Table of maximum shift of a host atom, maximum gap near the Fermi level and outward shift of the neighbours for point defects in crystals that contain sulfur

Calculations with GFN1-xTB in tblite gave the maximum shift of a host atom, maximum gap near the Fermi level and outward shift of the neighbours of 14 point defects in crystals that contain sulfur shown in the table.

```
crystal	crystal structure	defect	max. shift of a host atom (Å)	max. gap near the Fermi level (eV)	mean outward shift of neighbours (Å)
Mo3Se2S4	–	S-on-Se antisite, sheet, cell of 36 atoms	0.04	1.27	0.004
W2Mo2SeS7	Pm	Se-on-S antisite (site 6 of 7), cell of 24 atoms	0.03	1.41	0.019
WMoS4	–	S vacancy (next to 2 Mo and 1 W), sheet, cell of 35 atoms	0.19	1.10	-0.089
MoSeS	P-6m2	Se-on-Mo antisite (next to 6 S), +0.8% biaxial strain in the (0001) plane, cell of 24 atoms	0.16	0.46	-0.008
W3MoS8	Pmm2	S vacancy (site 1 of 4), cell of 23 atoms	0.07	0.25	-0.059
W4Se3S5	Cm	Se-on-S antisite (site 5 of 5), cell of 24 atoms	0.04	1.53	0.016
PtSeS	–	Pt-on-S antisite, sheet, cell of 36 atoms	0.06	1.17	-0.011
W3MoSe2S6	Cm	S vacancy (site 5 of 6), cell of 35 atoms	0.18	0.80	-0.084
W2SeS3	Pmn2_1	S-on-Se antisite, cell of 24 atoms	0.02	1.64	-0.016
PtS2	–	Pt vacancy, sheet, cell of 35 atoms	0.69	0.79	-0.261
W4Se7S	P3m1	Se vacancy (site 2 of 7), cell of 35 atoms	0.18	0.60	-0.142
WSeS	P-3m1	S vacancy (site 1 of 2), cell of 35 atoms	0.12	0.64	-0.098
WMoSe2S2	P3m1	W-on-Mo antisite (next to 6 Se), cell of 36 atoms	0.03	1.04	-0.030
W2Se3S	P3m1	S-on-W antisite (next to 6 Se), cell of 24 atoms	0.13	0.26	-0.005
```

Outward shift of the neighbours: maximum 0.019 Å for the Se-on-S antisite in W2Mo2SeS7, minimum -0.261 Å for the Pt vacancy in PtS2. Crystals with a larger maximum shift of a host atom tend to have a smaller outward shift of the neighbours.

The S-on-W antisite in W2Se3S departs from the tendency relative to the W-on-Mo antisite in WMoSe2S2: maximum shift of a host atom 0.13 Å against 0.03 Å, outward shift of the neighbours -0.005 Å against -0.030 Å. Its outward shift of the neighbours is thus larger although its maximum shift of a host atom is larger. For the 11 entries that contain selenium, the mean outward shift of the neighbours is -0.032 Å. It is -0.136 Å for all other entries.